This page collects 9 films that contain zinc together with their band gap and mean nearest-neighbour distance, which we calculated with PBE using VASP 6.6.1.

```
crystal          crystal structure                     film  band gap (eV)  mean nearest-neighbour distance (Å)
Mg2ZnPd(110)               Heusler                    6.9 Å            0.0                                2.748
Li2ZnAg3(10-10)                  –   8 Å, Zn at the surface            0.0                                2.729
ZnPd2(010)                    Pnma                    8.4 Å            0.0                                2.582
Ti2Zn(110)                  I4/mmm                    8.5 Å            0.0                                2.719
CaZn3Se4(010)                 Amm2                   15.2 Å            0.0                                2.459
LiZn2Ni3(110)                    –  12 Å, Li at the surface            0.0                                2.477
Mg5ZnO6(100)                  C2/m                    6.4 Å            2.9                                2.115
Li2ZnPd4Sn(110)                  –   9 Å, Zn at the surface            0.0                                2.624
Zn5TeSe2S2(100)              I-4m2                    6.1 Å            1.5                                2.400
```

The mean nearest-neighbour distance ranges from 2.115 Å for Mg5ZnO6(100) up to 2.748 Å for Mg2ZnPd(110). Sorting the table by band gap shows the mean nearest-neighbour distance mostly falling, so crystals with a larger band gap usually have a smaller mean nearest-neighbour distance.